# On the mean nearest-neighbour distance and Young's modulus of crystals of three elements

For 7 crystals of three elements, the mean nearest-neighbour distance and Young's modulus were calculated with optB88-vdW in CP2K 2026.2, and the results are collected in the following table.

| crystal | mean nearest-neighbour distance (Å) | Young's modulus (GPa) |
|---|---|---|
| Ge3I5Br (P3m1) | 3.03 | 22 |
| HfSiGe (Fdd2) | 2.70 | 203 |
| Na2ClF (P4/mmm) | 2.62 | 53 |
| GaInSe2 (R3m) | 2.61 | 39 |
| ZrGeN2 (R-3m) | 2.31 | 239 |
| AgBiO2 (R-3m) | 2.18 | 61 |
| SiSnC2 (P-4m2) | 2.00 | 300 |

The mean nearest-neighbour distance ranges from 2.00 Å for SiSnC2 to 3.03 Å for Ge3I5Br. Crystals with a higher Young's modulus tend to have a smaller mean nearest-neighbour distance. Comparison of HfSiGe with GaInSe2 shows a departure from this pattern. The Young's modulus of HfSiGe is higher (203 GPa compared with 39 GPa), whereas its mean nearest-neighbour distance is larger (2.70 Å compared with 2.61 Å).